Calculations with PET-MAD-S 1.6 in UPET gave the lattice parameter c, Poisson's ratio and lattice parameter b of 6 crystals of space group Pc that contain phosphorus, which are listed in the table.

```
crystal  c (Å)  Poisson's ratio   b (Å)
CdPdP4   7.711             0.32  4.9271
ZnPdP4   7.644             0.27  4.8654
TaNbP2   6.173             0.26  4.7167
HgPdP4   7.761             0.34  4.9771
TaNbAsP  6.232             0.25  4.8131
AlGaPN   6.012             0.26  6.9515
```

The Poisson's ratio was highest for HgPdP4 and lowest for TaNbAsP, with values of 0.34 and 0.25. A higher Poisson's ratio tended to go with a larger lattice parameter c in this table.

Not every pair followed it. AlGaPN had a higher Poisson's ratio than TaNbAsP (0.26 against 0.25), but a lattice parameter c of 6.012 Å, which was smaller than the 6.232 Å of TaNbAsP. The 3 crystals that contain palladium had a mean Poisson's ratio of 0.31, the others one of 0.26.